Results for crystals of three elements: density, formation energy and mean nearest-neighbour distance

Each of the 9 crystals of three elements in the table was calculated with PET-OMAD-S in UPET, and the columns give the resulting density, formation energy and mean nearest-neighbour distance.

```json
[
  {"crystal": "Si3Ge3N8 (P3)", "density (g/cm³)": 4.3, "formation energy (eV/atom)": -0.725, "mean nearest-neighbour distance (Å)": 1.762},
  {"crystal": "Sc3Al2N5 (R-3m)", "density (g/cm³)": 4.3, "formation energy (eV/atom)": -1.747, "mean nearest-neighbour distance (Å)": 2.142},
  {"crystal": "MgCdTe2 (Pmc2_1)", "density (g/cm³)": 4.8, "formation energy (eV/atom)": -0.599, "mean nearest-neighbour distance (Å)": 2.791},
  {"crystal": "InAgS2 (R-3m)", "density (g/cm³)": 6.2, "formation energy (eV/atom)": -0.394, "mean nearest-neighbour distance (Å)": 2.663},
  {"crystal": "AgPbAs (P4_2/mmc)", "density (g/cm³)": 7.8, "formation energy (eV/atom)": 0.236, "mean nearest-neighbour distance (Å)": 2.630},
  {"crystal": "SnPb3Te4 (P4/mmm)", "density (g/cm³)": 7.9, "formation energy (eV/atom)": -0.351, "mean nearest-neighbour distance (Å)": 3.188},
  {"crystal": "Pb3SeS2 (P-3m1)", "density (g/cm³)": 8.0, "formation energy (eV/atom)": -0.541, "mean nearest-neighbour distance (Å)": 2.978},
  {"crystal": "TaPC2 (R3m)", "density (g/cm³)": 8.5, "formation energy (eV/atom)": 0.262, "mean nearest-neighbour distance (Å)": 1.856},
  {"crystal": "CaHg2Bi2 (P-3m1)", "density (g/cm³)": 9.7, "formation energy (eV/atom)": -0.310, "mean nearest-neighbour distance (Å)": 3.003}
]
```

Most crystals with a higher formation energy also show a higher density, although the pattern is not strict. AgPbAs has a higher formation energy than Pb3SeS2 (0.236 eV/atom against -0.541 eV/atom), yet its density is lower: 7.8 g/cm³ against 8.0 g/cm³.